The table summarizes the formation energy and volume per atom computed for 12 crystals of space group Pm, using the r2SCAN method as implemented in VASP.

```
crystal       formation energy (eV/atom)  volume per atom (Å³)
GaInAsP                            -0.40                 24.17
NiPt3Si3Ge                         -0.58                 14.67
Hf2Ti5IrSi8                        -0.71                 15.12
Ga2AsP                             -0.48                 21.43
In4PN3                             -0.06                 17.83
ZnGa2In2CuO8                       -1.73                 11.68
NiPdSiGe                           -0.39                 14.05
SiGe2                               0.02                 21.79
CoNiPt2Si4                         -0.60                 13.32
Nb4W3Mo                            -0.06                 16.75
ZrHfTi2Mo2N6                       -1.44                 10.59
Si3Ge3Sn2                           0.11                 24.57
```

With 24.57 Å³, the volume per atom of Si3Ge3Sn2 is the largest in the set. The smallest volume per atom, 10.59 Å³, is calculated for ZrHfTi2Mo2N6. In most cases, the volume per atom is larger where the formation energy is higher. This tendency is not followed by In4PN3 and GaInAsP. Although the formation energy of In4PN3 is higher (-0.06 eV/atom against -0.40 eV/atom), its volume per atom of 17.83 Å³ is smaller than the 24.17 Å³ of GaInAsP. A further exception was found for NiPdSiGe and Hf2Ti5IrSi8. The higher formation energy was obtained for NiPdSiGe (-0.39 eV/atom against -0.71 eV/atom), yet its volume per atom (14.05 Å³) is smaller than that of Hf2Ti5IrSi8 (15.12 Å³). The 3 crystals that contain phosphorus show a mean volume per atom of 21.14 Å³, compared with 15.84 Å³ for the remaining ones.